Crystals of two elements, calculated formation energy, density and mean nearest-neighbour distance

Listed: formation energy, density and mean nearest-neighbour distance of 8 crystals of two elements. All values were calculated with PET-MAD-S 1.6+D3(BJ) in UPET.

```
crystal          formation energy (eV/atom)  density (g/cm³)  mean nearest-neighbour distance (Å)
SiC (P3m1)                            −0.36              3.2                                1.880
MgSe (wurtzite)                       −1.47              3.3                                2.563
B6P (R-3m)                            −0.34              2.6                                1.757
Ge3Sn (P-6m2)                          0.05              5.4                                2.492
Ge3N4 (P6_3/m)                        −0.24              5.3                                1.828
CaF2 (fluorite)                       −4.31              3.2                                2.352
ZrI4 (P2/c)                           −1.37              5.0                                2.780
MoSn2 (P6_222)                         0.16              9.7                                2.863
```

- Where the formation energy is higher, the density is mostly higher too.
- An exception is B6P: its formation energy is higher than that of MgSe (−0.34 eV/atom against −1.47 eV/atom), yet its density is lower (2.6 g/cm³ against 3.3 g/cm³).
- Density: maximum for MoSn2 (9.7 g/cm³), minimum for B6P (2.6 g/cm³).